For 8 crystals that contain manganese, we calculated the density, formation energy and volume per atom with PBE, using Quantum ESPRESSO. The results are given below. No calculation enters the mean atomic mass, which is fixed by the chemical formula.

```json
[
  {"crystal": "Mn2CdTe3", "structure": "P-6m2", "density (g/cm³)": 6.55, "formation energy (eV/atom)": -0.1748, "volume per atom (Å³)": 25.558, "mean atomic mass (u)": 100.8},
  {"crystal": "V2MnCoSb2", "structure": "R3m", "density (g/cm³)": 7.75, "formation energy (eV/atom)": -0.1659, "volume per atom (Å³)": 16.398, "mean atomic mass (u)": 76.5},
  {"crystal": "Mn2Co2SbAs", "structure": "P-4m2", "density (g/cm³)": 7.66, "formation energy (eV/atom)": -0.1130, "volume per atom (Å³)": 15.338, "mean atomic mass (u)": 70.7},
  {"crystal": "Li2V3MnO8", "structure": "P6_3mc", "density (g/cm³)": 4.14, "formation energy (eV/atom)": -2.2170, "volume per atom (Å³)": 10.015, "mean atomic mass (u)": 25.0},
  {"crystal": "Mn3Ni", "structure": "Cu3Au type", "density (g/cm³)": 8.69, "formation energy (eV/atom)": 0.0353, "volume per atom (Å³)": 10.674, "mean atomic mass (u)": 55.9},
  {"crystal": "La2VMnO6", "structure": "P4/mmm", "density (g/cm³)": 6.69, "formation energy (eV/atom)": -2.7135, "volume per atom (Å³)": 11.906, "mean atomic mass (u)": 48.0},
  {"crystal": "TiMn2", "structure": "P6_3/mmc", "density (g/cm³)": 6.88, "formation energy (eV/atom)": -0.2956, "volume per atom (Å³)": 12.683, "mean atomic mass (u)": 52.6},
  {"crystal": "MnFeCo2", "structure": "Immm", "density (g/cm³)": 8.16, "formation energy (eV/atom)": 0.0535, "volume per atom (Å³)": 11.626, "mean atomic mass (u)": 57.2}
]
```

The volume per atom mostly increases together with the mean atomic mass. The trend does not hold for Mn3Ni and La2VMnO6. Although the mean atomic mass of Mn3Ni is higher (55.9 u compared with 48.0 u), its volume per atom is smaller, at 10.674 Å³ against 11.906 Å³. Of the crystals in the table, Mn2CdTe3 has the largest volume per atom (25.558 Å³) and Li2V3MnO8 the smallest volume per atom (10.015 Å³).